Results for crystals of space group R3 that contain oxygen: density and elastic constant C33

Calculations with MACE-MPA-0 in MACE 0.3.16 were carried out for 10 crystals of space group R3 that contain oxygen, and the resulting density and elastic constant C33 are collected below. It should be kept in mind that some of these crystals are known only from calculations. Whether all of them can be made is not shown here.

```
crystal    density (g/cm³)  C33 (GPa)
LaSc2AlO6              4.8     208.03
ZnCuPb2O6              8.5     138.68
LaSc2GaO6              5.3     198.54
LaSc2InO6              5.0     171.76
ZnSiBi2O6              8.4     135.39
Y2GaInO6               5.8     201.31
Li2VBiO6               5.4      99.45
TiMn3O6                4.6     242.61
ScInBi2O6              7.7     118.30
Ti3AlO6                4.4     255.73
```

The highest density in the table is found for ZnCuPb2O6 (8.5 g/cm³), the lowest for Ti3AlO6 (4.4 g/cm³). Crystals with a higher density tend to have a lower elastic constant C33, though not without exceptions.

One departure from this is found for ZnCuPb2O6 compared with Li2VBiO6. The density is higher for ZnCuPb2O6 (8.5 g/cm³ against 5.4 g/cm³), but the elastic constant C33 is higher (138.68 GPa against 99.45 GPa). Among the 3 crystals that contain bismuth, the density averages 7.2 g/cm³, against 5.5 g/cm³ among the others. For LaSc2GaO6 (5.3 g/cm³) and Li2VBiO6 (5.4 g/cm³), the density is nearly the same, whereas the elastic constant C33 is 198.54 GPa for the former and 99.45 GPa for the latter.